The table below gives the mean nearest-neighbour distance, energy above the bulk, band gap and density of states near the Fermi level of 11 single layers, all calculated with LDA in SIESTA.

```
crystal     mean nearest-neighbour distance (Å)  energy above the bulk (J/m²)  band gap (eV)  DOS within 0.2 eV of the Fermi level (states/eV per atom)
TiGePTe2                                  2.645                         0.386           0.00                                                        0.4
TaSbSe4                                   2.609                         0.363           0.00                                                        0.3
HfTe2                                     2.847                         0.358           0.00                                                        0.3
HfTiTe2Se2                                2.634                         0.358           0.00                                                        0.3
TaSnSe4                                   2.604                         0.353           0.00                                                        0.4
Nb2CS2                                    2.316                         0.344           0.00                                                        0.3
TaSnS4                                    2.466                         0.337           0.00                                                        0.4
TaNbPdS6                                  2.386                         0.320           0.00                                                        0.2
HfSnSe2S2                                 2.555                         0.256           0.00                                                        0.2
GaCCl                                     1.997                         0.187           0.00                                                        0.1
YCI                                       2.234                         0.162           0.00                                                        0.3
```

- As a tendency, a larger mean nearest-neighbour distance goes with a higher energy above the bulk.
- Compare HfSnSe2S2 with Nb2CS2: mean nearest-neighbour distance 2.555 Å against 2.316 Å, energy above the bulk 0.256 J/m² against 0.344 J/m². The mean nearest-neighbour distance of HfSnSe2S2 is larger, and still its energy above the bulk is lower.
- Of the crystals in the table, TiGePTe2 has the highest energy above the bulk, 0.386 J/m², and YCI the lowest energy above the bulk, 0.162 J/m².
- Split the table by whether the crystals contain carbon: the 3 that do average 0.231 J/m² in energy above the bulk, the others 0.341 J/m².